LDA calculations in CP2K gave the volume per atom, density of states near the Fermi level and Fermi velocity listed here for 9 crystals of three elements. Measured volumes are usually slightly larger than those from LDA, so its densities are slightly too high.

| crystal | structure | volume per atom (Å³) | DOS within 0.2 eV of the Fermi level (states/eV per atom) | mean Fermi velocity (×10⁵ m/s) |
|---|---|---|---|---|
| Zn2HgPb | F-43m | 20.5 | 0.378 | 11.358 |
| MgAgBi | half-Heusler | 23.9 | 0.211 | 8.623 |
| SiSn2C | R3m | 19.0 | 0.392 | 7.564 |
| Co2BiP | P-6m2 | 14.7 | 0.464 | 4.548 |
| Mo2SiP | P-6m2 | 14.1 | 0.433 | 4.546 |
| MnMoP2 | P-3m1 | 12.9 | 0.468 | 4.042 |
| NaTiO2 | R-3m | 9.9 | 0.455 | 3.410 |
| AlFe2Si | Heusler | 10.4 | 0.735 | 3.360 |
| CoNiO2 | R-3m | 9.0 | 0.544 | 2.148 |

- Of all entries, Zn2HgPb has the highest Fermi velocity, at 11.358 ×10⁵ m/s, while CoNiO2 has the lowest, at 2.148 ×10⁵ m/s.
- In most pairs of crystals, the one with the larger volume per atom also has the higher Fermi velocity.
- Compare MgAgBi and Zn2HgPb: the volume per atom is 23.9 Å³ against 20.5 Å³, so larger for MgAgBi, but the Fermi velocity of MgAgBi, 8.623 ×10⁵ m/s, is lower than the 11.358 ×10⁵ m/s of Zn2HgPb.